Summary of density and volume per atom across crystals that contain germanium

Entries: 9 crystals that contain germanium. Columns: density and volume per atom, as calculated with PBE in CP2K 2026.2. The mean atomic mass is not a calculated result. It follows from the formula.

| crystal | mean atomic mass (u) | density (g/cm³) | volume per atom (Å³) |
|---|---|---|---|
| TaGe (Pm) | 127 | 11.621 | 18.1 |
| PdIrSiGe (Pmn2_1) | 100 | 10.657 | 15.6 |
| Co2Ge (P6_3/mmc) | 63 | 9.048 | 11.7 |
| TiCo6Ge6 (P6/mmm) | 64 | 8.144 | 13.1 |
| Ti2SiGe3 (Pc) | 57 | 5.997 | 15.8 |
| GeSn2C (R3m) | 81 | 5.754 | 23.2 |
| InGeB (P6_3/mmc) | 66 | 5.570 | 19.7 |
| Ge5Sn (Imm2) | 80 | 5.093 | 26.2 |
| SiGe2Sn (I-42d) | 73 | 4.698 | 25.8 |

The density tends to fall as the volume per atom rises, with some exceptions. TaGe and TiCo6Ge6 run against this: TaGe has the larger volume per atom (18.1 Å³ against 13.1 Å³), yet its density is higher, 11.621 g/cm³ against 8.144 g/cm³. The higher density of TaGe comes entirely from heavier atoms (127 u on average, against 64 u for TiCo6Ge6). Its volume per atom is larger, which works the other way but not by enough. The volume per atom is largest for Ge5Sn and smallest for Co2Ge, at 26.2 Å³ and 11.7 Å³.